**Results for crystals of four elements: Poisson's ratio and band gap**

Below you find the Poisson's ratio and band gap for 6 crystals of four elements. The numbers are calculated values. We used rev-vdW-DF2 in CP2K 2026.2.

```
crystal             Poisson's ratio  band gap (eV)
InBSbN (P3m1)                0.2826            0.0
HfSnTe2S2 (Imma)             0.2770            0.0
Ag2PbBiI (P3m1)              0.4117            0.3
ScSbTeSe2 (R3m)              0.2394            0.5
CsSrBr2Cl (Pm)               0.2981            4.2
Rb2Ca2BrCl5 (Cmmm)           0.2701            4.5
```

The Poisson's ratio and the band gap do not follow each other in any clear way in this set.